### Crystals of space group R3m that contain antimony, computed lattice parameter a and net spin moment per atom

Calculations with PBEsol in Quantum ESPRESSO were carried out for 7 crystals of space group R3m that contain antimony. The table gives the resulting lattice parameter a and net spin moment per atom.

```
crystal	a (Å)	net moment per atom (μB)
Mn2NiAuSb2	4.28	1.5
Mn2NiAgSb2	4.28	1.5
LiMn2NiSb2	4.19	1.4
Mn2NiPdSb2	4.21	1.3
MnAlSbS	4.17	1.2
Ti2MnCoSb2	4.16	0.3
Ti2FeCoSb2	4.12	0.1
```

- Of the crystals in the table, 4 contain nickel. Their mean lattice parameter a is 4.24 Å, while that of the other crystals is 4.15 Å.
- There is a general tendency for the net spin moment per atom to be larger in crystals whose lattice parameter a is larger.
- Comparing Mn2NiPdSb2 with LiMn2NiSb2 gives a counterexample. The lattice parameter a is larger for Mn2NiPdSb2 (4.21 Å against 4.19 Å), while the net spin moment per atom is smaller (1.3 μB against 1.4 μB).